Crystals with the rock-salt structure: density and volume per atom

For 9 crystals with the rock-salt structure I ran revPBE+D3 calculations in VASP 6.6.1. The table shows the resulting density and volume per atom. I didn't compute the mean atomic mass. It is simply worked out from the formula.

| crystal | mean atomic mass (u) | density (g/cm³) | volume per atom (Å³) |
|---|---|---|---|
| AlN | 20 | 4.13 | 8.24 |
| NiO | 37 | 6.65 | 9.32 |
| CdO | 64 | 7.67 | 13.90 |
| EuS | 92 | 6.27 | 24.36 |
| HfC | 95 | 12.88 | 12.28 |
| InTe | 121 | 6.55 | 30.74 |
| PbSe | 143 | 7.95 | 29.88 |
| InHg | 158 | 9.60 | 27.27 |
| PbTe | 167 | 7.97 | 34.89 |

In general, the volume per atom and the mean atomic mass go up together here. Where the volume per atom is larger, the mean atomic mass tends to be higher too. I'd point to InTe and InHg as one exception. The volume per atom is 30.74 Å³ for InTe and 27.27 Å³ for InHg, while the mean atomic mass is 121 u for InTe and 158 u for InHg, so the mean atomic mass of InTe is lower despite its larger volume per atom. PbTe has the largest volume per atom in the table at 34.89 Å³, and AlN has the smallest volume per atom at 8.24 Å³.